Comparing effective electron mass and band gap in crystals that contain indium

Each row is one of 13 crystals that contain indium, with its effective electron mass and band gap as calculated with AM05 in VASP 6.6.1. Before any of these calculations, the crystal structures had been relaxed with PBEsol, which is another method.

```
crystal	structure	electron mass (mₑ)	band gap (eV)
Al2InN3	P6_3mc	0.217	1.3
Sc4InN5	I4/m	0.558	0.9
ScGaIn2N4	R-3m	0.289	1.2
ScInSi2O7	C2/c	0.475	3.7
YInO3	R32	0.333	2.7
Al2GaIn2N5	Imm2	0.164	1.1
YScGaInN4	R3m	0.342	0.9
ScAl2GaInN5	Cm	0.315	2.1
Y3Ga2InN6	P3m1	0.203	1.0
Al4GaIn3O12	R3	0.302	2.7
AlInCu2O4	C2/m	0.519	1.0
AlGa2In3P6	C2	0.113	1.3
AlIn2BN4	Cm	0.171	0.7
```

There is no obvious connection in this table between the band gap of a crystal and its effective electron mass. On average, the 4 crystals that contain oxygen come to an effective electron mass of 0.407 mₑ, while the remaining crystals average 0.264 mₑ.